### Table of films with (100) faces with ionisation energy and band gap

I computed ionisation energy and band gap for 10 films with (100) faces with LAK, using VASP. The results are in the table. Before computing the values, I relaxed the structures with PBEsol.

| crystal | crystal structure | film | ionisation energy (eV) | band gap (eV) |
|---|---|---|---|---|
| Zn5TeSeS3(100) | Imm2 | 5.9 Å | 5.25 | 1.81 |
| LaCuSeO(100) | P4/nmm | 8.0 Å | 3.67 | 1.67 |
| Li3ICl2(100) | I4/mmm | 11.6 Å | 5.34 | 3.67 |
| In2TeS(100) | Pmn2_1 | 8.4 Å | 5.52 | 1.17 |
| GaInS2(100) | Pmn2_1 | 5.7 Å | 5.92 | 1.01 |
| Ag2GeS3(100) | Cmc2_1 | 5.8 Å | 5.90 | 2.07 |
| BaSeS3(100) | P2_1/m | 16.3 Å | 5.06 | 1.65 |
| HfO2(100) | P4_2/nmc | 3.6 Å | 6.45 | 4.49 |
| AlGa2SbAs2(100) | Imm2 | 8.3 Å | 5.01 | 1.13 |
| CaMnO3(100) | Pnma | 10.6 Å | 6.25 | 0.67 |

Sorting by ionisation energy gives no clear order in the band gap. HfO2(100) has the largest band gap in the table, 4.49 eV. CaMnO3(100) has the smallest, 0.67 eV.